### Table of volume per atom and density for crystals of two elements

Calculated values, PBEsol in VASP 6.6.1: volume per atom and density for 10 crystals of two elements, one row per crystal. The mean atomic mass is fixed by the formula, so it is not part of the calculated results.

| crystal | structure | volume per atom (Å³) | mean atomic mass (u) | density (g/cm³) |
|---|---|---|---|---|
| TaSb | rock salt | 21.9 | 151.4 | 11.49 |
| Ni3Ge | Cu3Au type | 11.0 | 62.2 | 9.42 |
| TlI | CsCl type | 35.4 | 165.6 | 7.76 |
| InSb | CsCl type | 25.9 | 118.3 | 7.58 |
| TlBr | rock salt | 35.3 | 142.1 | 6.69 |
| BiTe | zinc blende | 45.1 | 168.3 | 6.19 |
| Ge31Sn | I-43m | 23.2 | 74.1 | 5.30 |
| VH | zinc blende | 8.2 | 26.0 | 5.29 |
| TiSi | rock salt | 16.0 | 38.0 | 3.94 |
| YCl | R-3m | 28.2 | 62.2 | 3.66 |

The volume per atom runs from 8.2 Å³ for VH up to 45.1 Å³ for BiTe. The volume per atom and the mean atomic mass tend to rise together in this table, although a few rows break the pattern. YCl and TaSb do not fit the trend: volume per atom 28.2 Å³ against 21.9 Å³, yet mean atomic mass 62.2 u against 151.4 u, so the mean atomic mass of YCl is lower.